We ran rVV10 calculations in the unnamed plane-wave code on 9 sheets that contain germanium and collected their layer spacing and minimum direct gap in the table below.

<table>
<tr><th>crystal</th><th>form</th><th>layer spacing (Å)</th><th>minimum direct gap (eV)</th></tr>
<tr><td>Ge2SeS</td><td>3 layers</td><td>5.50</td><td>1.13</td></tr>
<tr><td>GeBi2Te4</td><td>2 layers</td><td>14.26</td><td>0.60</td></tr>
<tr><td>InGe2SbS5</td><td>2 layers</td><td>15.46</td><td>0.51</td></tr>
<tr><td>TiGeTe6</td><td>2 layers</td><td>6.94</td><td>0.32</td></tr>
<tr><td>GeSe</td><td>2 layers</td><td>5.66</td><td>1.08</td></tr>
<tr><td>InGeBiTe4</td><td>2 layers</td><td>13.74</td><td>0.44</td></tr>
<tr><td>GeS</td><td>2 layers</td><td>5.38</td><td>1.58</td></tr>
<tr><td>Ge3SnSe2S2</td><td>2 layers</td><td>5.70</td><td>1.28</td></tr>
<tr><td>Ge4NClF4</td><td>2 layers</td><td>5.27</td><td>1.85</td></tr>
</table>

No crystal in the table has a layer spacing above that of InGe2SbS5 (15.46 Å) or below that of Ge4NClF4 (5.27 Å). Crystals with a larger layer spacing tend to have a smaller minimum direct gap, though this is a tendency and not a strict rule. For GeBi2Te4 and TiGeTe6 the rule breaks down. The layer spacing is 14.26 Å for GeBi2Te4 and 6.94 Å for TiGeTe6, while the minimum direct gap is 0.60 eV for GeBi2Te4 and 0.32 eV for TiGeTe6, so the minimum direct gap of GeBi2Te4 is larger.